## Crystals of three elements and their calculated elastic constant C13, shear modulus and volume per atom

Each of the 16 crystals of three elements in the table was calculated with r2SCAN in VASP 6.6.1, and the rows give the resulting elastic constant C13, shear modulus and volume per atom.

| crystal | C13 (GPa) | shear modulus (GPa) | volume per atom (Å³) |
|---|---|---|---|
| In3SbP2 (P3m1) | 31.1 | 28.43 | 28.7 |
| Al2SbAs (R3m) | 32.4 | 37.40 | 26.1 |
| Cd2TeS (P3m1) | 33.3 | 14.95 | 30.2 |
| MgCdSe2 (R3m) | 34.9 | 16.43 | 27.5 |
| GaAgTe2 (P-4m2) | 39.1 | 16.98 | 30.7 |
| MgCdSe2 (P-3m1) | 40.2 | 23.18 | 21.9 |
| AlNO4 (I-4) | 48.9 | 30.66 | 10.9 |
| SrCaO2 (P4/mmm) | 52.4 | 68.74 | 15.7 |
| InAgS2 (I-42d) | 53.6 | 14.97 | 24.6 |
| LaPd2Sn (P4/mmm) | 73.5 | 17.04 | 21.4 |
| In6AsN5 (P31m) | 76.3 | 48.47 | 17.3 |
| ScAgO2 (R-3m) | 83.9 | 39.60 | 13.9 |
| GaIn2N3 (P3m1) | 87.9 | 64.93 | 14.2 |
| AlIn5N6 (P31m) | 94.0 | 66.10 | 14.6 |
| Ta2NbP3 (P-3m1) | 142.1 | 91.71 | 16.1 |
| TaW2N3 (R32) | 258.4 | 201.54 | 10.4 |

The shear modulus spans from 14.95 GPa for Cd2TeS to 201.54 GPa for TaW2N3. Crystals with a higher shear modulus tend to have a smaller volume per atom.

The shear modulus of Ta2NbP3 is higher than that of AlNO4, 91.71 GPa compared with 30.66 GPa, and still its volume per atom is larger: 16.1 Å³ for Ta2NbP3, 10.9 Å³ for AlNO4. Likewise, the shear modulus of In3SbP2 is higher than that of InAgS2, with 28.43 GPa against 14.97 GPa, while the volume per atom of In3SbP2 is larger, at 28.7 Å³ against 24.6 Å³. Although GaAgTe2 (16.98 GPa) and LaPd2Sn (17.04 GPa) hardly differ in shear modulus, the volume per atom is 30.7 Å³ for the first and 21.4 Å³ for the second. Splitting the table into the 5 crystals that contain nitrogen and the rest gives mean shear modulus values of 82.34 GPa and 33.58 GPa.